**The lattice parameter a, band gap and lattice parameter b of crystals of space group P2**

The table below lists the lattice parameter a, band gap and lattice parameter b of 9 crystals of space group P2, all calculated with SCAN in VASP.

| crystal | a (Å) | band gap (eV) | b (Å) |
|---|---|---|---|
| SiGePbO6 | 5.42 | 1.9 | 6.002 |
| ZrTaNbSi6 | 4.83 | 0.0 | 6.651 |
| ZrSiGeO6 | 5.32 | 5.0 | 6.129 |
| ZrTaMoSi6 | 4.78 | 0.0 | 6.569 |
| HfSiGeO6 | 5.32 | 5.0 | 6.085 |
| ZrTiTaSi6 | 4.81 | 0.0 | 6.653 |
| InAg9Sn2 | 5.73 | 0.0 | 5.101 |
| LaLuTa2O8 | 5.17 | 4.5 | 5.584 |
| ZrTaVSi6 | 4.75 | 0.0 | 6.556 |

The values of lattice parameter b span the interval between InAg9Sn2, at 5.101 Å, and ZrTiTaSi6, at 6.653 Å. As a rule, though not without exceptions, the crystals whose lattice parameter a is larger are those whose lattice parameter b is smaller. A case that does not fit is that of ZrTaNbSi6 and ZrTaVSi6. The lattice parameter a is 4.83 Å for ZrTaNbSi6 and 4.75 Å for ZrTaVSi6, and the lattice parameter b is 6.651 Å and 6.556 Å, so the crystal with the larger lattice parameter a here has the larger lattice parameter b. If the table is divided into the 5 crystals that contain zirconium and the others, the mean lattice parameter b of the two groups is 6.512 Å and 5.693 Å respectively.